### Reading a table of effective electron mass, mean nearest-neighbour distance, band gap and density for crystals that contain barium

Each row of the table is one of 6 crystals that contain barium, and the columns give the effective electron mass, mean nearest-neighbour distance, band gap and density. These values were obtained by calculation with rSCAN in GPAW.

| crystal | structure | electron mass (mₑ) | mean nearest-neighbour distance (Å) | band gap (eV) | density (g/cm³) |
|---|---|---|---|---|---|
| BaZrAl2O6 | I-42m | 1.86 | 2.020 | 3.4 | 5.83 |
| Ba2ZrTiO6 | P4mm | 0.68 | 2.144 | 2.8 | 6.08 |
| Ba2MgWO6 | Fm-3m | 1.15 | 2.139 | 3.3 | 7.18 |
| Ba2MgTeO6 | Fm-3m | 0.37 | 2.138 | 3.0 | 6.46 |
| Ba4Zr2HfTiO12 | I4mm | 0.72 | 2.217 | 3.1 | 6.71 |
| BaTe | rock salt | 0.37 | 3.538 | 1.9 | 4.97 |

A crystal with a larger band gap will, more often than not, also have a larger effective electron mass. Not every pair follows this rule. Ba2MgTeO6 has a larger band gap than Ba2ZrTiO6 (3.0 eV against 2.8 eV), yet its effective electron mass is smaller: 0.37 mₑ against 0.68 mₑ.